## Overview of the electron affinity, mean nearest-neighbour distance, band gap and ionisation energy of films with (001) faces

This table gives the electron affinity, mean nearest-neighbour distance, band gap and ionisation energy of 6 films with (001) faces. All values were calculated with PBE+D3(BJ) using CP2K 2026.2.

```
crystal      crystal structure    film  electron affinity (eV)  mean nearest-neighbour distance (Å)  band gap (eV)  ionisation energy (eV)
SrCuO2(001)               Cmcm   3.9 Å                     3.8                                2.002            0.4                    4.17
SrS(001)             rock salt   9.0 Å                     1.6                                2.988            2.9                    4.51
CsGaS2(001)               C2/c   8.3 Å                     2.7                                2.554            2.6                    5.25
MgO(001)             rock salt   4.2 Å                     1.9                                2.125            3.4                    5.32
TeO2(001)             P4_32_12   9.3 Å                     3.3                                1.951            2.1                    5.47
AlInO3(001)               C2/m  11.7 Å                     5.6                                1.842            0.9                    6.55
```

Crystals with a larger band gap tend to have a smaller electron affinity, although the trend is not without exceptions. This does not hold for MgO(001) and SrS(001). Although the band gap of MgO(001) is larger (3.4 eV compared with 2.9 eV), its electron affinity of 1.9 eV is larger than the 1.6 eV of SrS(001).